## Crystals of space group I4_1/amd compared by density, Young's modulus and elastic constant C13

Here 10 crystals of space group I4_1/amd appear with their density, Young's modulus and elastic constant C13, each computed with PET-MAD-S 1.6 using UPET.

| crystal | density (g/cm³) | Young's modulus (GPa) | C13 (GPa) |
|---|---|---|---|
| SrWO4 | 5.5 | 63.66 | 37.8 |
| TiRu2 | 9.7 | 123.22 | 197.5 |
| BaLi4P2 | 2.1 | 32.42 | 12.0 |
| SiO2 | 3.9 | 403.48 | 144.2 |
| CaWO4 | 5.3 | 80.74 | 46.6 |
| ScInN2 | 6.5 | 296.81 | 135.2 |
| HfO2 | 8.3 | 109.11 | 137.3 |
| La2BiTe | 7.2 | 55.42 | 14.6 |
| WPbO4 | 7.3 | 47.71 | 46.0 |
| ZrTiC2 | 5.8 | 389.76 | 97.8 |

A higher elastic constant C13 tends to go with a higher Young's modulus. TiRu2 and ZrTiC2 go against this tendency: TiRu2 has the higher elastic constant C13 (197.5 GPa against 97.8 GPa), yet its Young's modulus is lower (123.22 GPa against 389.76 GPa). The mean elastic constant C13 is 43.5 GPa for the 3 crystals that contain tungsten and 105.5 GPa for all others.